### The lattice parameter c and mean nearest-neighbour distance of crystals of space group P-31m that contain fluorine

The following table summarises the lattice parameter c and mean nearest-neighbour distance obtained so far for 7 crystals of space group P-31m that contain fluorine. Every value comes from a calculation with PBE, run in the unnamed code.

| crystal | c (Å) | mean nearest-neighbour distance (Å) |
|---|---|---|
| Ag2SnF6 | 5.1394 | 2.119 |
| Li2VF6 | 4.4654 | 1.912 |
| Li2ZrF6 | 4.7011 | 2.042 |
| Cu2SnF6 | 4.9381 | 2.115 |
| Hg2SnF6 | 5.0117 | 2.366 |
| Li2NbF6 | 4.6588 | 2.015 |
| Li2SnF6 | 4.6314 | 2.019 |

The mean nearest-neighbour distance ranges from 1.912 Å for Li2VF6 up to 2.366 Å for Hg2SnF6. The table suggests that a larger lattice parameter c goes, more often than not, with a larger mean nearest-neighbour distance. The comparison between Ag2SnF6 and Hg2SnF6 runs the other way. Although the lattice parameter c of Ag2SnF6 is larger, at 5.1394 Å against 5.0117 Å, its mean nearest-neighbour distance is smaller, at 2.119 Å against 2.366 Å.